**Computed band gaps, crystals of space group Cm that contain sulfur**

This table gives calculated band gaps of 13 crystals of space group Cm that contain sulfur. The calculations were done with HSE06@PBE in GPAW 26.7.0. The geometries come from a prior relaxation with rev-vdW-DF2. The mean atomic masses were not computed but derived from the formulas.

```json
[
  {"crystal": "Mo2Te3S", "mean atomic mass (u)": 101.13, "band gap (eV)": 1.018},
  {"crystal": "BiSbSe2S", "mean atomic mass (u)": 104.15, "band gap (eV)": 0.700},
  {"crystal": "W3Te5S", "mean atomic mass (u)": 135.73, "band gap (eV)": 1.236},
  {"crystal": "Pb4TeSe2S", "mean atomic mass (u)": 143.30, "band gap (eV)": 0.961},
  {"crystal": "WTeS", "mean atomic mass (u)": 114.50, "band gap (eV)": 1.337},
  {"crystal": "ZnSn7S8", "mean atomic mass (u)": 72.05, "band gap (eV)": 0.945},
  {"crystal": "GeSn3S4", "mean atomic mass (u)": 69.62, "band gap (eV)": 1.031},
  {"crystal": "W2SeS3", "mean atomic mass (u)": 90.47, "band gap (eV)": 1.421},
  {"crystal": "Ge4TeSeS2", "mean atomic mass (u)": 70.15, "band gap (eV)": 1.163},
  {"crystal": "Sn4Se5S3", "mean atomic mass (u)": 80.49, "band gap (eV)": 1.296},
  {"crystal": "Mo2SeS3", "mean atomic mass (u)": 61.18, "band gap (eV)": 1.347},
  {"crystal": "Ga4TeSe2S", "mean atomic mass (u)": 74.56, "band gap (eV)": 0.932},
  {"crystal": "As4Te3S3", "mean atomic mass (u)": 77.87, "band gap (eV)": 0.763}
]
```

Band gap and mean atomic mass do not appear to be linked in any clear way here. No crystal in the table exceeds the band gap of W2SeS3, 1.421 eV, and none falls below that of BiSbSe2S, 0.700 eV.